Crystals that contain copper: elastic constant C13, volume per atom, Debye temperature and Poisson's ratio

Listed here are 15 crystals that contain copper and their elastic constant C13, volume per atom, Debye temperature and Poisson's ratio, each value calculated by UPET 0.3.1 with PET-OMat-S.

```
crystal,structure,C13 (GPa),volume per atom (Å³),elastic Debye temperature (K),Poisson's ratio
CdCu2PbTe4,I-42m,36.4,31.881,154.28,0.36
MnCuAgSiTe4,I-4,37.3,29.252,191.73,0.33
Cu3Se2,P4mm,56.2,17.014,214.35,0.38
Al2Cu3Ag,P3m1,72.5,14.088,230.93,0.42
CoCu4O5,P3m1,107.8,11.680,275.66,0.43
Mn2FeCuSb2,R3m,59.6,17.721,297.12,0.31
Ba2Cu3As2O2,I4/mmm,45.6,18.737,303.85,0.25
Ti3Cu2Mo,P4/mmm,107.2,15.042,324.42,0.37
TaAlCu2,P4mm,133.4,14.180,328.23,0.33
Ti3Co4Cu,R-3m,112.5,12.478,354.77,0.38
TiCuW,P4/nmm,116.8,14.790,364.32,0.30
Ti2CuRh,P4mm,124.4,14.708,377.04,0.33
HfCuN2,I4_1/amd,125.6,11.573,414.63,0.31
CoNi2Cu2,R-3m,98.0,11.151,427.31,0.31
VAlCoCu,P4mm,142.7,12.379,448.52,0.31
```

The highest Debye temperature belongs to VAlCoCu (448.52 K), the lowest Debye temperature to CdCu2PbTe4 (154.28 K). A higher Debye temperature generally goes with a higher elastic constant C13 here, though not in every case. CoNi2Cu2 and TaAlCu2 go against this: CoNi2Cu2 has the higher Debye temperature (427.31 K against 328.23 K) but the lower elastic constant C13 (98.0 GPa against 133.4 GPa). Ba2Cu3As2O2 is another exception: its Debye temperature is higher than that of Al2Cu3Ag (303.85 K against 230.93 K), yet its elastic constant C13 is lower (45.6 GPa against 72.5 GPa). The 4 crystals that contain cobalt have a mean Debye temperature of 376.56 K, the rest 290.99 K.